Below are band gap, electron affinity and surface energy of 11 films with (010) faces that contain oxygen, calculated with PBE using VASP.

\begin{tabular}{lrrrrr}
\hline
crystal & crystal structure & film & band gap (eV) & electron affinity (eV) & surface energy (J/m²) \\
\hline
Au2O3(010) & Fdd2 & 13.0 Å & 0.2 & 6.3 & 1.08 \\
SiGeO4(010) & P2\_1/c & 4.4 Å & 3.0 & 5.6 & 0.80 \\
NbAlO4(010) & Cmmm & 9.9 Å & 1.4 & 5.6 & 0.37 \\
HfTiO4(010) & P2\_1/c & 9.5 Å & 2.9 & 4.6 & 0.83 \\
Cd2SiO4(010) & Pbam & 4.9 Å & 0.4 & 4.4 & 1.12 \\
Al2O3(010) & Pnnm & 14.6 Å & 3.2 & 4.2 & 1.57 \\
Si2P2O(010) & Cmc2\_1 & 9.5 Å & 1.1 & 4.2 & 0.72 \\
MgZn2O3(010) & Imm2 & 4.9 Å & 1.8 & 4.0 & 0.94 \\
NaCuO2(010) & C2/m & 8.3 Å & 0.5 & 3.6 & 1.56 \\
Mg4CdO5(010) & Immm & 6.6 Å & 2.1 & 2.9 & 0.69 \\
Ba2LaTaO6(010) & C2/m & 12.3 Å & 2.3 & 2.6 & 0.99 \\
\hline
\end{tabular}

I see no consistent link between the band gap and the electron affinity in these data. At 3.2 eV, the band gap of Al2O3(010) is the largest here. The band gap of Au2O3(010), 0.2 eV, is the smallest.